### Results for crystals that contain chromium: maximum atomic spin moments

The table gives maximum atomic spin moments of 11 crystals that contain chromium. These are calculated values, obtained with LDA in CP2K 2026.2. The input structures had already been relaxed using PBE. Unlike the other columns, mean atomic mass is not a calculated value. It is set by the formula.

```
crystal   structure  max. spin moment of an atom (μB)  mean atomic mass (u)
Cr2AsP       Pmn2_1                              0.83                    52
CrSb2          Pnn2                              3.08                    99
MnCrO4         Cmmm                              2.74                    28
CrAlFeSb       P2_1                              0.00                    64
CrAlCuSb       P2_1                              2.32                    66
Zn2CrFe      P4/mmm                              0.00                    60
CrBiO3         P4mm                              2.88                    62
CrAlCoSb       P2_1                              0.01                    65
CrAs           Pnma                              2.72                    63
MgCr4O8       F-43m                              2.63                    28
ZnCrSeS          Cm                              3.73                    57
```

The maximum atomic spin moment does not follow the mean atomic mass in any clear way in this set.